Computed effective hole mass, effective electron mass, density and band gap of crystals of space group I4_1/a that contain oxygen

The following table holds the effective hole mass, effective electron mass, density and band gap of 11 crystals of space group I4_1/a that contain oxygen. All values come from calculations with r2SCAN in VASP.

| crystal | hole mass (mₑ) | electron mass (mₑ) | density (g/cm³) | band gap (eV) |
|---|---|---|---|---|
| CaSeO4 | 6.10 | 0.55 | 4.07 | 4.3 |
| CaSO4 | 4.60 | 1.23 | 3.31 | 6.9 |
| SrWO4 | 2.51 | 3.01 | 6.29 | 4.8 |
| CaMoO4 | 2.16 | 2.72 | 4.25 | 3.8 |
| AgTcO4 | 2.12 | 1.15 | 5.55 | 1.7 |
| Au2PbO4 | 2.06 | 1.09 | 10.98 | 0.7 |
| ScNbO4 | 1.85 | 1.84 | 5.09 | 3.8 |
| ScTaO4 | 1.76 | 1.66 | 7.32 | 4.3 |
| WPbO4 | 1.42 | 1.02 | 8.34 | 3.6 |
| MoPbO4 | 1.35 | 1.03 | 6.79 | 3.0 |
| ZnAu2O4 | 0.83 | 1.40 | 10.34 | 1.6 |

The largest value of the density belongs to Au2PbO4 (10.98 g/cm³) and the smallest to CaSO4 (3.31 g/cm³). Sorting by effective hole mass, we find that the density mostly falls as the effective hole mass rises. Au2PbO4 departs from this tendency. Its effective hole mass is larger than that of MoPbO4 (2.06 mₑ against 1.35 mₑ), but its density is higher (10.98 g/cm³ against 6.79 g/cm³).